# Computed substitution energy and gap between filled and empty levels for point defects in crystals that contain indium

This table holds substitution energy and gap between filled and empty levels for 6 point defects in crystals that contain indium. The calculations used PBE+D3(BJ) as implemented in SIESTA.

```
crystal     crystal structure                                                             defect  substitution energy (eV)  gap between filled and empty levels (eV)
GaInCu2Se4                I-4                                         Cd-doped, cell of 32 atoms                      0.60                                      0.00
GaInTeSe                  R3m  N-doped, +1% biaxial strain in the (0001) plane, cell of 28 atoms                      2.26                                      0.00
Cs2InAgCl6              Fm-3m                                         Hg-doped, cell of 40 atoms                      0.14                                      0.00
In4TeSe2S                P3m1                                         Al-doped, cell of 32 atoms                     −0.26                                      0.27
InSe                      R3m                                          S-doped, cell of 28 atoms                     −0.18                                      0.35
GaInSe2                 P-6m2                                         Al-doped, cell of 32 atoms                     −0.23                                      0.53
```

Crystals with a larger gap between filled and empty levels mostly have a lower substitution energy. Compare S-doped InSe and Al-doped In4TeSe2S. S-doped InSe has a larger gap between filled and empty levels (0.35 eV, against 0.27 eV for Al-doped In4TeSe2S), but a higher substitution energy (−0.18 eV, against −0.26 eV). Defect energies are for neutral defects, with atoms exchanged with the pure elements.